Below are change in volume per atom and distance to the site's neighbours for 14 point defects in crystals that contain molybdenum, as obtained from calculations with optB88-vdW in CP2K 2026.2.

| crystal | crystal structure | defect | change in volume (%) | mean distance to neighbours (Å) |
|---|---|---|---|---|
| NbW2MoS8 | P-6m2 | 12.5% Sb | 4.0 | 3.0385 |
| WMoTe2Se2 | Pm | 25% I | 6.3 | 2.9130 |
| WMoTeSe3 | Cm | Sb-doped, cell of 24 atoms | 1.2 | 2.8034 |
| WMoSe4 | P-6m2 | 6.25% Sb | 1.7 | 2.7913 |
| NbMoSe4 | P-6m2 | 6.25% Sb | -0.2 | 2.7835 |
| TaWMo2Si8 | Pmmm | 6.25% In | 3.0 | 2.7626 |
| TaMoS4 | P-6m2 | 6.25% As | 0.9 | 2.6455 |
| W3MoTe4Se4 | Pm | 12.5% Br | -1.2 | 2.6330 |
| TiMoSe4 | P-6m2 | Al-doped, cell of 24 atoms | 1.7 | 2.6014 |
| TaMo2C3 | P-6m2 | 16.7% S | 5.7 | 2.5041 |
| ReWMo2S8 | Pmm2 | 12.5% P | -2.1 | 2.4395 |
| ReWMo2Se8 | Imm2 | 12.5% P | -3.8 | 2.4369 |
| Mg2MoN2Cl | P-6m2 | W-doped, cell of 24 atoms | -0.3 | 2.2019 |
| WMoS4 | Pmma | N-doped, cell of 24 atoms | -1.4 | 2.0167 |

Of all entries, WMoTe2Se2 with 25% I shows the largest change in volume per atom (6.3 %) and ReWMo2Se8 with 12.5% P the smallest (-3.8 %). Where the change in volume per atom is larger, the distance to the site's neighbours is usually larger too. The tendency does not hold for TaMo2C3 with 16.7% S compared with Sb-doped WMoTeSe3. With change in volume per atom values of 5.7 % and 1.2 %, their distances to the site's neighbours are 2.5041 Å and 2.8034 Å, so the distance to the site's neighbours of TaMo2C3 with 16.7% S is smaller. Of the crystals listed, 3 contain tantalum. Their mean change in volume per atom is 3.2 %, against 0.5 % for the others.